## Table of Poisson's ratio and transverse speed of sound for crystals of space group I4/mmm that contain copper

Below are 16 crystals of space group I4/mmm that contain copper with their Poisson's ratio and transverse speed of sound, all computed with PET-OMat-S using UPET 0.3.1.

```
crystal       Poisson's ratio  transverse speed of sound (km/s)
Cu4Ag3                 0.3865                               1.7
NiCu2Ag                0.3641                               2.1
Cu8Pt                  0.3488                               2.2
Cu2Ir                  0.3455                               2.2
Co2NiCu11Pt2           0.3449                               2.3
V3Cu2                  0.3438                               2.8
TiGa5Cu2               0.3420                               2.1
Ni2Cu2Rh               0.3407                               2.6
CoCu8                  0.3394                               2.4
AlCu8                  0.3391                               2.5
Ni2Cu2Ir               0.3384                               2.4
SrCu2S2                0.3373                               2.3
Fe2CoCu                0.3348                               2.6
Al2CoCu                0.2997                               3.4
Al7CuRu8               0.2888                               3.4
ZrCu2Si2               0.2872                               3.3
```

The Poisson's ratio is highest for Cu4Ag3 (0.3865) and lowest for ZrCu2Si2 (0.2872). Crystals with a higher Poisson's ratio tend to have a lower transverse speed of sound. The tendency fails for V3Cu2 compared with SrCu2S2. Its Poisson's ratio is higher (0.3438 against 0.3373), but its transverse speed of sound is higher (2.8 km/s against 2.3 km/s). Close in Poisson's ratio (0.3438, 0.3420), V3Cu2 and TiGa5Cu2 are clearly apart in transverse speed of sound (2.8 km/s, 2.1 km/s).